The table lists bulk modulus and mean nearest-neighbour distance for 6 crystals of space group R3m that contain arsenic. All values were calculated with PBE in VASP.

| crystal | bulk modulus (GPa) | mean nearest-neighbour distance (Å) |
|---|---|---|
| GaIn4Sb3As2 | 40.95 | 2.73 |
| In4SbAsP2 | 48.56 | 2.63 |
| AlGa2In2As5 | 55.61 | 2.53 |
| Ga2In3As3P2 | 55.78 | 2.52 |
| Al2In3As4P | 57.07 | 2.52 |
| Al7As5P2 | 71.42 | 2.44 |

The mean nearest-neighbour distance and the bulk modulus tend to run opposite. A larger mean nearest-neighbour distance usually comes with a lower bulk modulus. GaIn4Sb3As2 has the largest mean nearest-neighbour distance in the table, 2.73 Å. Al7As5P2 has the smallest mean nearest-neighbour distance, 2.44 Å.